We calculated the mean nearest-neighbour distance and effective hole mass of 14 crystals that contain oxygen. The calculations used LDA and were run in CP2K 2026.2. The mean atomic mass column is not computed. It is fixed by the chemical formula.

```
crystal            structure  mean nearest-neighbour distance (Å)  mean atomic mass (u)  hole mass (mₑ)
MgSiO3                  Pnma                                 1.83                  20.1           1.413
TiO2                    Pbcn                                 1.86                  26.6           1.414
YScAl2O6               P-3m1                                 1.90                  28.4           1.106
MgO                 P4_2/mnm                                 1.95                  20.2           1.744
GaInO3                    Cm                                 1.95                  46.5           1.765
ScAlSb2O6                R3m                                 1.95                  41.1           1.529
In4SiSnO10              Amm2                                 1.96                  47.9           2.824
ScAlIn2O6                 Cm                                 1.97                  39.8           3.164
YAlO3       cubic perovskite                                 1.97                  32.8           0.720
Na4GeO3                   Cc                                 2.04                  26.6           1.726
ScInO3                   R32                                 2.08                  41.6           1.329
SnO2                  P6_3mc                                 2.08                  50.2           0.633
IClO                     R-3                                 2.20                  59.4           1.223
PbO                     Pbcm                                 2.20                 111.6           2.162
```

ScAlIn2O6 has the largest effective hole mass in the table, 3.164 mₑ. SnO2 has the smallest, 0.633 mₑ. The effective hole mass does not follow the mean atomic mass in any clear way here. The mean effective hole mass is 2.271 mₑ for the 4 crystals that contain indium, and 1.367 mₑ for the others.